Mean nearest-neighbour distances across crystals that contain copper

This table covers 11 crystals that contain copper. It shows mean nearest-neighbour distances. These were computed with EAM, using LAMMPS 22 Jul 2025. The mean atomic mass is not a calculated result. It follows from the formula.

| crystal | mean atomic mass (u) | mean nearest-neighbour distance (Å) |
|---|---|---|
| AlCu2Ag (P2/m) | 65 | 2.732 |
| CuPd (R-3m) | 85 | 2.661 |
| CoCu2Ag (Pmm2) | 73 | 2.604 |
| Cu2Pt (CdI2 type) | 107 | 2.553 |
| Co2Cu3Ag (Pm) | 69 | 2.542 |
| CoCu3 (P4/mmm) | 62 | 2.531 |
| NiCu (I4_1/amd) | 61 | 2.520 |
| Ni3Cu5 (P2/m) | 62 | 2.510 |
| Co2Ni3Cu3 (P-4m2) | 61 | 2.507 |
| AlCu3 (P6_3/mmc) | 54 | 2.489 |
| Al5Cu6 (C2/c) | 47 | 2.451 |

AlCu2Ag has the largest mean nearest-neighbour distance, at 2.732 Å. Al5Cu6 has the smallest, at 2.451 Å. As a rule, a larger mean nearest-neighbour distance comes with a higher mean atomic mass. The rule is not strict. The tendency does not hold for AlCu2Ag and Cu2Pt. The mean nearest-neighbour distance is 2.732 Å for AlCu2Ag and 2.553 Å for Cu2Pt. The mean atomic mass is 65 u for AlCu2Ag and 107 u for Cu2Pt, so lower for AlCu2Ag. Cu2Pt and Co2Cu3Ag have nearly the same mean nearest-neighbour distance: 2.553 Å and 2.542 Å. Their mean atomic mass differs clearly: 107 u against 69 u.